# Results for phosphorus-doped crystals: substitution energy, change in volume per atom and distance to the site's neighbours

For 7 phosphorus-doped crystals, the substitution energy, change in volume per atom and distance to the site's neighbours were calculated with r2SCAN in VASP 6.6.1 and are given below.

| crystal | crystal structure | defect | substitution energy (eV) | change in volume (%) | mean distance to neighbours (Å) |
|---|---|---|---|---|---|
| Al2GaIn3N6 | Cm | P-doped, cell of 24 atoms | 2.577 | 5.0 | 2.2115 |
| ZnCdO2 | P3m1 | P-doped, cell of 32 atoms | 4.435 | 3.3 | 2.2713 |
| MgZn3O4 | Pm-3m | P-doped, cell of 32 atoms | 7.125 | 5.3 | 2.3186 |
| Si2Ge | P3m1 | P-doped, cell of 24 atoms | 0.402 | −0.9 | 2.3536 |
| Si3Ge | P-6m2 | P-doped, cell of 32 atoms | 0.281 | −0.5 | 2.3617 |
| PdAs2 | Pa-3 | P-doped, cell of 24 atoms | 0.008 | −0.9 | 2.4235 |
| Pd2As | P-62m | P-doped, cell of 27 atoms | −0.102 | −0.6 | 2.6027 |

A higher substitution energy mostly goes with a smaller distance to the site's neighbours. The trend does not hold for P-doped MgZn3O4 compared with P-doped Al2GaIn3N6. With a substitution energy of 7.125 eV against 2.577 eV, P-doped MgZn3O4 still has the larger distance to the site's neighbours, 2.3186 Å against 2.2115 Å.

Defect energies are for neutral defects, with atoms exchanged against the pure elements.